# Table of density and mean nearest-neighbour distance for crystals that contain indium

Below are calculated values of density and mean nearest-neighbour distance for 9 crystals that contain indium. All calculations used PBEsol in Quantum ESPRESSO 7.5.

| crystal | structure | density (g/cm³) | mean nearest-neighbour distance (Å) |
|---|---|---|---|
| LiMgIn2 | F-43m | 4.9 | 3.05 |
| AlIn5Sb6 | P3m1 | 5.5 | 2.78 |
| GaIn3As4 | Cm | 5.5 | 2.54 |
| ScInCdC2 | P-4m2 | 5.9 | 2.37 |
| AlGaIn2Cd2O8 | R3m | 6.5 | 2.02 |
| NbInO2 | R-3m | 7.0 | 2.33 |
| In3Ag5O4 | C2/m | 7.1 | 2.13 |
| GaInAg6 | P4/mmm | 10.2 | 2.84 |
| InCuAu2 | Pmmm | 14.4 | 2.83 |

For these crystals, the mean nearest-neighbour distance is not a useful indicator of the density. InCuAu2 has the highest density in the table, 14.4 g/cm³, and LiMgIn2 the lowest, 4.9 g/cm³. With a mean nearest-neighbour distance of 2.84 Å for GaInAg6 and 2.83 Å for InCuAu2, the two are almost equal in mean nearest-neighbour distance. Their density, at 10.2 g/cm³ and 14.4 g/cm³, is not.